### Calculated effective hole mass and effective electron mass for crystals of space group P3m1

For 10 crystals of space group P3m1, the effective hole mass and effective electron mass were calculated with mBJ in VASP 6.6.1. The results are listed in the table below. All calculations used structures previously relaxed with PBE. Unlike the calculated properties, the mean atomic mass requires nothing beyond the formula.

| crystal | hole mass (mₑ) | mean atomic mass (u) | electron mass (mₑ) |
|---|---|---|---|
| ZnHgTeSe | 0.23 | 118.14 | 0.086 |
| ZnIn6GeN8 | 0.31 | 58.69 | 0.096 |
| Cd4Hg2Se5S | 0.36 | 106.48 | 0.133 |
| HfSi3C4 | 0.51 | 38.85 | 0.544 |
| ZnHgS2 | 0.53 | 82.52 | 0.200 |
| MgZnSe2 | 0.60 | 61.91 | 0.230 |
| HgPbSe2 | 0.70 | 141.43 | 0.218 |
| Zn5HgS6 | 0.80 | 59.99 | 0.347 |
| Al2GaN3 | 0.84 | 27.62 | 0.342 |
| Al7GaN8 | 0.88 | 23.17 | 0.371 |

There is a general tendency for the effective electron mass to be larger where the effective hole mass is larger. HgPbSe2 and HfSi3C4 run against this tendency. Although the effective hole mass of HgPbSe2 is larger, 0.70 mₑ as against 0.51 mₑ, its effective electron mass (0.218 mₑ) is smaller than that of HfSi3C4 (0.544 mₑ). Of the crystals listed, Al7GaN8 has the largest effective hole mass, 0.88 mₑ, and ZnHgTeSe has the smallest, 0.23 mₑ.